Calculations with r2SCAN in VASP 6.6.1 provide the substitution energy and distance to the site's neighbours of 14 point defects in crystals that contain gallium, which are set out in the table below.

| crystal | crystal structure | defect | substitution energy (eV) | mean distance to neighbours (Å) |
|---|---|---|---|---|
| GaN | zinc blende | B-doped, cell of 32 atoms | 0.385 | 1.6555 |
| Al5GaAs6 | Pmm2 | C-doped, cell of 24 atoms | 2.488 | 2.0109 |
| AlGa5As2N4 | P3m1 | O-doped, cell of 36 atoms | -1.194 | 2.1184 |
| Ga2PN | P3m1 | S-doped, cell of 32 atoms | -0.366 | 2.4058 |
| YGa5Co | P4/mmm | Fe-doped, cell of 28 atoms | 0.688 | 2.4375 |
| AlGa2As3 | P6_3mc | Zn-doped, cell of 36 atoms | 0.817 | 2.4467 |
| AlGa5As4P2 | Pmm2 | Ge-doped, cell of 24 atoms | 1.797 | 2.4575 |
| Ga2CuAgSe4 | I-4 | Pd-doped, cell of 32 atoms | 0.876 | 2.5113 |
| Ga5InP6 | P3m1 | Cd-doped, cell of 36 atoms | 1.403 | 2.5185 |
| Ga2SbAs | R3m | Al-doped, cell of 28 atoms | -0.249 | 2.5596 |
| GaInAs2 | R3m | Sn-doped, cell of 28 atoms | 1.181 | 2.6301 |
| GaAgTe2 | I-42d | Zn-doped, cell of 32 atoms | 0.422 | 2.6830 |
| GaIn2Sb2As | P3m1 | Sn-doped, cell of 24 atoms | 0.801 | 2.7303 |
| Ga2InAu2 | P6_3/mmc | Cd-doped, cell of 30 atoms | 0.226 | 2.8564 |

For the crystals considered here, knowing the distance to the site's neighbours says little about the substitution energy, as no consistent relation between them can be seen. The highest substitution energy in the table is found for C-doped Al5GaAs6, namely 2.488 eV, and the lowest for O-doped AlGa5As2N4, namely -1.194 eV. Cd-doped Ga5InP6 and Al-doped Ga2SbAs share almost the same distance to the site's neighbours (2.5185 Å as against 2.5596 Å), and yet the substitution energy of Cd-doped Ga5InP6, 1.403 eV, stands clearly apart from the -0.249 eV of Al-doped Ga2SbAs. Averaging the substitution energy separately gives -0.392 eV for the 3 crystals that contain nitrogen and 0.950 eV for the rest of the table. Here the defects carry no charge, and their energies are defined with respect to atoms exchanged with the pure elements.